For 16 films with (001) faces we calculated the surface energy and work function with PBEsol, using VASP 6.6.1. The results are collected in the table below.

```json
[
  {"crystal": "Ti3CN2(001)", "crystal structure": "Immm", "film": "18.0 Å", "surface energy (J/m²)": 2.9, "work function (eV)": 3.00},
  {"crystal": "PtMo(001)", "crystal structure": "Pmma", "film": "9.8 Å", "surface energy (J/m²)": 2.5, "work function (eV)": 5.24},
  {"crystal": "Pt(001)", "crystal structure": "fcc", "film": "15.7 Å", "surface energy (J/m²)": 2.2, "work function (eV)": 5.79},
  {"crystal": "Ta3Si2Ge4(001)", "crystal structure": "C222", "film": "13.4 Å", "surface energy (J/m²)": 2.0, "work function (eV)": 4.39},
  {"crystal": "Ni3Pd2(001)", "crystal structure": "Immm", "film": "13.3 Å", "surface energy (J/m²)": 1.9, "work function (eV)": 4.76},
  {"crystal": "Pd(001)", "crystal structure": "fcc", "film": "5.8 Å", "surface energy (J/m²)": 1.9, "work function (eV)": 5.25},
  {"crystal": "NiCu2(001)", "crystal structure": "I4/mmm", "film": "5.3 Å", "surface energy (J/m²)": 1.8, "work function (eV)": 4.77},
  {"crystal": "Zr3CN2(001)", "crystal structure": "I4/mmm", "film": "20.8 Å", "surface energy (J/m²)": 1.4, "work function (eV)": 2.47},
  {"crystal": "Au(001)", "crystal structure": "fcc", "film": "8.3 Å", "surface energy (J/m²)": 1.2, "work function (eV)": 5.19},
  {"crystal": "Zn2Ni3Sn2(001)", "crystal structure": "C2/m", "film": "4.7 Å", "surface energy (J/m²)": 1.2, "work function (eV)": 4.22},
  {"crystal": "Al(001)", "crystal structure": "fcc", "film": "22.1 Å", "surface energy (J/m²)": 1.2, "work function (eV)": 4.30},
  {"crystal": "VO2(001)", "crystal structure": "Pnma", "film": "12.6 Å", "surface energy (J/m²)": 1.1, "work function (eV)": 4.55},
  {"crystal": "CrSb2(001)", "crystal structure": "Pnnm", "film": "7.8 Å", "surface energy (J/m²)": 1.0, "work function (eV)": 4.33},
  {"crystal": "Co3Se4(001)", "crystal structure": "C2/m", "film": "5.3 Å", "surface energy (J/m²)": 1.0, "work function (eV)": 4.98},
  {"crystal": "NbS2(001)", "crystal structure": "I4_1/amd", "film": "4.8 Å", "surface energy (J/m²)": 0.6, "work function (eV)": 4.94},
  {"crystal": "CuSe2(001)", "crystal structure": "Pa-3", "film": "6.1 Å", "surface energy (J/m²)": 0.3, "work function (eV)": 5.25}
]
```

- Ti3CN2(001) shows the highest surface energy (2.9 J/m²) and CuSe2(001) the lowest (0.3 J/m²).
- No clear relationship between the work function and the surface energy is apparent in this table.
- With work functions of 5.24 eV and 5.25 eV, PtMo(001) and CuSe2(001) are nearly matched, but the surface energy of PtMo(001) is 2.5 J/m² and that of CuSe2(001) is 0.3 J/m².